Results for films with (11-20) faces: ionisation energy and electron affinity

For 7 films with (11-20) faces, the ionisation energy and electron affinity were calculated with PW91, using GPAW. The results are given in the table below. Before these calculations, the structures were relaxed with PBEsol.

| crystal | crystal structure | film | ionisation energy (eV) | electron affinity (eV) |
|---|---|---|---|---|
| AlGaO3(11-20) | R-3 | 9.8 Å | 7.2 | 4.89 |
| GaInBP3(11-20) | P3m1 | 3.7 Å | 5.4 | 3.70 |
| AlBN2(11-20) | P3m1 | 5.7 Å | 5.1 | 2.75 |
| AlGaInSb3(11-20) | P3m1 | 6.6 Å | 4.7 | 4.67 |
| BaCaF4(11-20) | R-3m | 4.1 Å | 6.9 | 1.20 |
| Li2HCl(11-20) | R-3m | 5.0 Å | 5.1 | 1.75 |
| LiTaO3(11-20) | R3c | 10.3 Å | 6.8 | 3.49 |

In this table, the ionisation energy and the electron affinity show no clear relation to each other. The highest ionisation energy in the table belongs to AlGaO3(11-20) (7.2 eV), and the lowest belongs to AlGaInSb3(11-20) (4.7 eV).